## A comparison of band gap, refractive index at 193 nm and lattice parameter a in crystals with the cubic perovskite structure that contain oxygen

The table gives calculated values of the band gap, refractive index at 193 nm and lattice parameter a for 8 crystals with the cubic perovskite structure that contain oxygen. The calculations were done in VASP with HSE06.

| crystal | band gap (eV) | refractive index at 193 nm | a (Å) |
|---|---|---|---|
| LaInO3 | 3.245 | 2.580 | 4.13 |
| ZrGeO3 | 2.533 | 1.838 | 4.10 |
| HfGeO3 | 2.642 | 2.236 | 4.06 |
| GeSnO3 | 3.032 | 1.740 | 4.00 |
| CaTiO3 | 3.399 | 2.376 | 3.85 |
| TiGeO3 | 3.175 | 2.525 | 3.84 |
| YAlO3 | 4.415 | 2.628 | 3.68 |
| GeSiO3 | 3.514 | 2.678 | 3.57 |

GeSiO3 has the highest refractive index at 193 nm in the table (2.678), while the lowest refractive index at 193 nm belongs to GeSnO3 (1.740). On the whole, the refractive index at 193 nm tends to be higher where the band gap is larger. GeSnO3 departs from this tendency: its band gap is larger than that of ZrGeO3 (3.032 eV against 2.533 eV), yet its refractive index at 193 nm is lower (1.740 against 1.838). The series TiGeO3 2.525, ZrGeO3 1.838, HfGeO3 2.236 changes only one element, which moves down a group of the periodic table. The refractive index at 193 nm does not change in a single direction along it.